Here we compare 10 point defects in crystals that contain arsenic by their maximum shift of a host atom, defect formation energy and outward shift of the neighbours. The values are not measured but calculated, with SevenNet-0 in SevenNet.

| crystal | crystal structure | defect | max. shift of a host atom (Å) | defect formation energy (eV) | mean outward shift of neighbours (Å) |
|---|---|---|---|---|---|
| LiMnAs | P4/nmm | Li-on-As antisite, cell of 24 atoms | 0.11 | 2.5 | −0.019 |
| RuAs2 | Pnnm | As-on-Ru antisite, cell of 24 atoms | 0.22 | 2.0 | 0.164 |
| Ga4SbAs2P | Pm | Sb-on-As antisite (site 1 of 2), −2.4% biaxial strain in the (001) plane, cell of 32 atoms | 0.15 | 0.6 | 0.137 |
| NiAs2 | Pa-3 | Ni-on-As antisite, cell of 24 atoms | 1.21 | 1.6 | −0.282 |
| Ga2In3As5 | R3m | Ga-on-In antisite (site 2 of 3), cell of 30 atoms | 0.16 | −0.2 | −0.131 |
| GaAs | zinc blende | Ga vacancy, cell of 31 atoms | 0.29 | 1.9 | −0.288 |
| Al4AsP3 | Amm2 | As vacancy, −1% biaxial strain in the (001) plane, cell of 31 atoms | 0.51 | 3.4 | −0.396 |
| In5Sb2AsP2 | R3m | Sb vacancy (site 1 of 2), cell of 29 atoms | 0.56 | 1.1 | −0.456 |
| Ga4In2Sb5As | Pm | Sb vacancy (site 2 of 5), cell of 23 atoms | 0.07 | 1.8 | 0.036 |
| NaCuAs | P6_3/mmc | Cu vacancy, cell of 23 atoms | 0.08 | 1.0 | −0.075 |

No crystal in the table exceeds the Ni-on-As antisite in NiAs2 in maximum shift of a host atom, which reaches 1.21 Å there, and none falls below the Sb vacancy in Ga4In2Sb5As, at 0.07 Å. As a rule, though not always, the crystals whose maximum shift of a host atom is larger are those whose outward shift of the neighbours is smaller. The tendency has exceptions. One is the As-on-Ru antisite in RuAs2, which has a larger maximum shift of a host atom than the Cu vacancy in NaCuAs (0.22 Å against 0.08 Å) but an outward shift of the neighbours of 0.164 Å, larger than the −0.075 Å of the Cu vacancy in NaCuAs.

The defects are neutral, and their energies refer to atoms exchanged with the pure elements.